### Shear modulus, maximum zone-centre phonon frequency without LO shift and elastic constant C11 of crystals of three elements

Values of shear modulus, maximum zone-centre phonon frequency without LO shift and elastic constant C11 for 7 crystals of three elements are given below. They were calculated with VASP 6.6.1 at the PBE+U level.

| crystal | structure | shear modulus (GPa) | max. phonon at Γ, no LO shift (cm⁻¹) | C11 (GPa) |
|---|---|---|---|---|
| LuNiP | half-Heusler | 46.51 | 230.45 | 199.9 |
| NbFeSb | half-Heusler | 78.83 | 254.03 | 316.8 |
| TaFeSb | half-Heusler | 88.14 | 262.91 | 334.9 |
| VFeSb | half-Heusler | 61.35 | 268.56 | 285.3 |
| HfSnO3 | cubic perovskite | 82.74 | 562.26 | 324.9 |
| Ce3ZrO8 | P4/mmm | 73.71 | 599.54 | 295.0 |
| GeCO4 | F-43m | 15.81 | 1224.55 | 168.6 |

For GeCO4 the maximum zone-centre phonon frequency without LO shift is 1224.55 cm⁻¹, the highest value here. For LuNiP it is 230.45 cm⁻¹, the lowest value. The shear modulus does not follow the maximum zone-centre phonon frequency without LO shift in any clear way in these data. Consider VFeSb 268.56 cm⁻¹, NbFeSb 254.03 cm⁻¹, TaFeSb 262.91 cm⁻¹. Only one element differs, moving down a group, but the maximum zone-centre phonon frequency without LO shift goes up and down. Mean maximum zone-centre phonon frequency without LO shift: 795.45 cm⁻¹ for the 3 crystals that contain oxygen, 253.99 cm⁻¹ for the rest.